I calculated the maximum gap near the Fermi level and outward shift of the neighbours of 10 oxygen vacancies with PBEsol in the unnamed code, and the table below lists the results.

```
crystal,crystal structure,defect,max. gap near the Fermi level (eV),mean outward shift of neighbours (Å)
GaCuW2O8,P2,"O vacancy (site 2 of 4), cell of 23 atoms",0.69,-0.142
MnCr2O4,spinel,"O vacancy (site 2 of 2), cell of 27 atoms",0.51,-0.097
AlGaCu2O4,C2/m,"O vacancy (next to 3 Al and 1 Cu), +2.4% biaxial strain in the (10-10) plane, cell of 31 atoms",1.05,-0.076
Mg2VO3,Immm,"O vacancy (site 2 of 2), cell of 47 atoms",1.10,-0.038
ScAlO3,R3c,"O vacancy, cell of 39 atoms",2.57,-0.012
TaAlO4,P2/c,"O vacancy (next to 1 Al and 2 Ta), cell of 23 atoms",2.31,0.018
HfTiO4,P2_1,"O vacancy (site 1 of 4), cell of 23 atoms",2.32,0.029
KLaHf2O6,I-42m,"O vacancy (4-fold site), cell of 39 atoms",2.87,0.034
La2Ti2O7,Cmc2_1,"O vacancy (site 3 of 7), cell of 43 atoms",2.63,0.068
SrTi2PbO6,Pmm2,"O vacancy (site 1 of 4), cell of 39 atoms",2.31,0.203
```

As a rule, a larger maximum gap near the Fermi level goes with a larger outward shift of the neighbours in this table. An exception I find is the O vacancy in ScAlO3, whose maximum gap near the Fermi level (2.57 eV) is larger than that of the O vacancy in SrTi2PbO6 (2.31 eV) while its outward shift of the neighbours (-0.012 Å) is smaller than that of the O vacancy in SrTi2PbO6 (0.203 Å). For the 3 entries that contain titanium, the mean maximum gap near the Fermi level comes to 2.42 eV, compared with 1.59 eV for all others.